### Overview of the calculated longitudinal speed of sound and elastic constant C44 of crystals of three elements

The longitudinal speed of sound and elastic constant C44 reported here for 19 crystals of three elements are calculated values. They were obtained with MACE 0.3.16, using MACE-MPA-0. Unlike the other columns, the mean atomic mass is not obtained from the calculations but from the formula of each crystal.

| crystal | structure | mean atomic mass (u) | longitudinal speed of sound (km/s) | C44 (GPa) |
|---|---|---|---|---|
| CdPb2Se3 | P-3m1 | 127.29 | 3.082 | 22 |
| LaPtBi | half-Heusler | 180.99 | 3.352 | 30 |
| ZnSnSe2 | R-3m | 85.51 | 3.636 | 25 |
| SrMgTe2 | R-3m | 91.78 | 3.708 | 24 |
| AlInSe3 | R32 | 75.74 | 4.027 | 15 |
| In8AsP7 | R3 | 75.64 | 4.201 | 27 |
| Ni5CuSe6 | R-3 | 69.24 | 4.254 | 16 |
| NaSbS2 | R-3m | 52.22 | 4.416 | 25 |
| GaIn3S6 | R3 | 60.65 | 4.748 | 16 |
| Nb6InSn | Pm-3 | 98.87 | 4.871 | 62 |
| Ta2CoMo | Heusler | 129.20 | 5.137 | 89 |
| CaZn2O3 | I-4m2 | 36.47 | 5.508 | 33 |
| PtIrMo6 | Pm-3 | 120.38 | 5.516 | 55 |
| Mg2Cu3O5 | R3m | 31.92 | 5.784 | 15 |
| TaCo2Rh | P4/mmm | 100.43 | 5.910 | 166 |
| CdGeN2 | I-42d | 53.26 | 5.918 | 95 |
| Al2CoNi | Heusler | 42.90 | 6.904 | 122 |
| Ta2NbC3 | I4/mmm | 81.81 | 7.292 | 171 |
| Ti2CrN3 | P-3m1 | 31.63 | 8.524 | 157 |

In general, a higher longitudinal speed of sound is accompanied by a higher elastic constant C44. This trend is not followed by Mg2Cu3O5 and LaPtBi. For Mg2Cu3O5, the longitudinal speed of sound is 5.784 km/s and the elastic constant C44 is 15 GPa, while for LaPtBi they are 3.352 km/s and 30 GPa. Thus the longitudinal speed of sound of Mg2Cu3O5 is higher, but its elastic constant C44 is lower. The mean elastic constant C44 amounts to 142 GPa for the 3 crystals that contain tantalum and to 46 GPa for all other crystals in the table.